# Maximum atomic spin moment and maximum gap near the Fermi level of point defects in crystals that contain chlorine, calculated values

This brief covers 12 point defects in crystals that contain chlorine. Their maximum atomic spin moment and maximum gap near the Fermi level, as listed in the table, were calculated with PBE in GPAW. The geometries were not optimised in these runs but taken from relaxations performed with PBEsol.

\begin{tabular}{lrrrr}
\hline
crystal & crystal structure & defect & max. spin moment of an atom (μB) & max. gap near the Fermi level (eV) \\
\hline
LiCl & Immm & Cl vacancy, +1.5\% biaxial strain in the (110) plane, cell of 53 atoms & 0.0 & 3.93 \\
Li3ClO & Pm-3m & Te-doped, cell of 40 atoms & 0.2 & 3.92 \\
KCl & rock salt & Se-doped, cell of 32 atoms & 0.4 & 3.89 \\
CsCl & CsCl type & Cl interstitial, cell of 33 atoms & 0.2 & 3.45 \\
Li5AgCl6 & P-3m1 & Se-doped, cell of 48 atoms & 0.3 & 2.75 \\
Li6MgCl8 & Fm-3m & Co-doped, cell of 30 atoms & 1.8 & 2.74 \\
NaClO4 & Cmcm & Cl vacancy, cell of 35 atoms & 0.5 & 2.45 \\
KNa4Cl5 & Immm & H interstitial, cell of 31 atoms & 0.2 & 2.09 \\
ZrHfN2Cl2 & – & In-doped, sheet, cell of 24 atoms & 0.2 & 1.62 \\
Na3ClO & Pm-3m & 25\% P & 0.3 & 1.15 \\
ScTeCl & – & 8.33\% Si, sheet & 0.2 & 0.66 \\
Cs2Ge2Br3Cl3 & Cm & Cl vacancy (1-fold site), cell of 29 atoms & 0.2 & 0.56 \\
\hline
\end{tabular}

Among the crystals listed, the Cl vacancy in LiCl has the largest maximum gap near the Fermi level (3.93 eV) and the Cl vacancy in Cs2Ge2Br3Cl3 the smallest (0.56 eV). For these crystals, maximum gap near the Fermi level and maximum atomic spin moment vary largely independently of one another. A close agreement in maximum gap near the Fermi level between Se-doped Li5AgCl6 (2.75 eV) and Co-doped Li6MgCl8 (2.74 eV) is not reflected in their maximum atomic spin moment, which is 0.3 μB for Se-doped Li5AgCl6 and 1.8 μB for Co-doped Li6MgCl8.